Below are 8 crystals of space group R3m. Their effective electron mass, band gap and effective hole mass were calculated using HLE17 as implemented in VASP 6.6.1. The geometries used here come from an earlier relaxation with r2SCAN. The mean atomic mass follows from the formula alone and needs no calculation.

| crystal | mean atomic mass (u) | electron mass (mₑ) | band gap (eV) | hole mass (mₑ) |
|---|---|---|---|---|
| Al3B2As3P2 | 38.93 | 0.29 | 0.9 | 0.31 |
| Mg2Cd2HgTe5 | 111.20 | 0.13 | 1.1 | 0.31 |
| Al3In2As3P2 | 59.73 | 0.11 | 1.2 | 0.29 |
| AlGa2In2P5 | 55.09 | 0.12 | 1.3 | 0.28 |
| Al3Ga2As3P2 | 50.71 | 0.16 | 1.7 | 0.27 |
| Mg2ZnCd2Te5 | 97.68 | 0.17 | 1.7 | 0.39 |
| AuCSN | 63.76 | 0.66 | 2.3 | 0.76 |
| ScAlSb2O6 | 41.15 | 0.66 | 4.0 | 1.83 |

On the whole, the effective electron mass is larger where the effective hole mass is larger. One exception is Al3In2As3P2, whose effective hole mass of 0.29 mₑ is larger than the 0.27 mₑ of Al3Ga2As3P2, whilst its effective electron mass, 0.11 mₑ, is smaller than 0.16 mₑ.